Here are the volume per atom, effective electron mass and band gap of 11 crystals of space group Fm-3m that contain antimony. None of these values is taken from experiment: each comes from my own r2SCAN calculation in GPAW 26.7.0.

| crystal | volume per atom (Å³) | electron mass (mₑ) | band gap (eV) |
|---|---|---|---|
| Li3Sb | 17.66 | 0.35 | 1.1 |
| Cs2AgSbCl6 | 30.64 | 0.36 | 1.6 |
| K3SbCl6 | 34.10 | 0.69 | 3.7 |
| Rb3Sb | 43.12 | 0.15 | 1.1 |
| Rb2AgSbCl6 | 29.91 | 0.36 | 1.6 |
| K3Sb | 37.45 | 0.17 | 1.4 |
| NaSbF6 | 18.03 | 0.83 | 6.5 |
| Sr2YSbO6 | 14.25 | 0.38 | 4.7 |
| Cs2AgSbI6 | 43.72 | 0.20 | 0.6 |
| Cs2AgSbBr6 | 35.55 | 0.28 | 1.1 |
| Tl3SbBr6 | 39.59 | 0.18 | 1.0 |

The volume per atom and the effective electron mass tend to move in opposite directions: where the volume per atom is larger, the effective electron mass is mostly smaller. The tendency does not hold for K3SbCl6 and Li3Sb: although the volume per atom of K3SbCl6 (34.10 Å³) is larger than that of Li3Sb (17.66 Å³), the effective electron mass of K3SbCl6 (0.69 mₑ) is larger than that of Li3Sb (0.35 mₑ). When I follow one element down its group, the volume per atom increases without exception: Cs2AgSbCl6 30.64 Å³, Cs2AgSbBr6 35.55 Å³, Cs2AgSbI6 43.72 Å³. The volume per atom is largest for Cs2AgSbI6, with 43.72 Å³, and smallest for Sr2YSbO6, with 14.25 Å³.

A calculation of this type does not tell me whether a crystal can be made, and some of those listed exist only on paper.